### Minimum direct gaps for crystals that contain zinc

For 18 crystals that contain zinc, the table gives the minimum direct gaps, as calculated with PBE in FLEUR MaX-R8.1. Structures: relaxed with PBEsol before these calculations. Unlike the other columns, the mean atomic mass is not a result of the calculations but of the formula.

| crystal | structure | minimum direct gap (eV) | mean atomic mass (u) |
|---|---|---|---|
| Zn3CdTe4 | P-43m | 1.110 | 102.4 |
| ZnCd2SeS2 | Imm2 | 1.158 | 72.2 |
| ZnCd2S3 | I-4m2 | 1.357 | 64.4 |
| Zn3Se2S | Imm2 | 1.557 | 64.4 |
| Zn4TeS3 | P-4m2 | 1.249 | 60.7 |
| Ba2ZnTeO6 | Fm-3m | 0.821 | 56.4 |
| LiZnInS2 | I-4m2 | 1.455 | 50.3 |
| MgZnCd2O4 | P3m1 | 0.194 | 47.3 |
| Zn4S3O | Cm | 0.805 | 46.7 |
| ZnGa4CdO8 | F-43m | 2.107 | 41.8 |
| MgZnGeO3 | P3m1 | 1.079 | 35.1 |
| ScZnGaO4 | Imma | 2.818 | 34.9 |
| MgZnO2 | Pmmn | 2.938 | 30.4 |
| Mg4Zn3O7 | R3m | 2.410 | 29.0 |
| Mg6ZnCdO8 | P4/mmm | 3.299 | 28.2 |
| Mg2ZnO3 | C2/m | 3.084 | 27.0 |
| MgZnAl4O8 | F-43m | 4.531 | 23.3 |
| ZnBe3O4 | I-42m | 4.474 | 19.6 |

MgZnAl4O8 has the largest minimum direct gap in the table, 4.531 eV, and MgZnCd2O4 the smallest, 0.194 eV. The mean atomic mass tends to be lower where the minimum direct gap is larger. Zn3Se2S and MgZnGeO3 go against this. Zn3Se2S has the larger minimum direct gap (1.557 eV against 1.079 eV), yet its mean atomic mass is higher: 64.4 u against 35.1 u. Of the crystals, 3 contain tellurium. Their mean minimum direct gap is 1.060 eV, against 2.218 eV for the others.